In the following table, 14 crystals of three elements are compared by their minimum direct gap and formation energy, each value calculated with PBEsol in VASP 6.6.1.

```
crystal   structure  minimum direct gap (eV)  formation energy (eV/atom)
TiSiO4       P6_3mc                    4.094                       -2.96
SrHfO3       P4/mbm                    3.806                       -3.50
VGa3O7          R3m                    3.319                       -2.08
Li4NF        I4_1/a                    2.365                       -1.25
Li2SnN2       P-3m1                    2.250                       -0.39
CsInS2         R-3m                    1.957                       -0.90
Mg2PI          R-3m                    1.419                       -0.84
Ba2PdH6        Cmce                    1.397                       -0.52
SnPb3O6         R-3                    1.383                       -1.24
LuInO3         R-3c                    1.305                       -2.47
Ca4CCl4      I4/mmm                    0.712                       -1.56
Ga2PbTe4       Cccm                    0.703                       -0.30
AlInAs2      Pmn2_1                    0.601                       -0.30
NbTlC2       P6_3mc                    0.452                        0.91
```

On the whole, a higher formation energy goes with a smaller minimum direct gap in this table. For Li2SnN2 and Ca4CCl4 the tendency does not hold. With -0.39 eV/atom, the formation energy of Li2SnN2 is higher than the -1.56 eV/atom of Ca4CCl4, yet its minimum direct gap, 2.250 eV, is larger than 0.712 eV. At one end of the range lies NbTlC2, with a formation energy of 0.91 eV/atom. At the other lies SrHfO3, with -3.50 eV/atom. Taken on their own, the 5 crystals that contain oxygen give a mean formation energy of -2.45 eV/atom, against -0.57 eV/atom for the rest.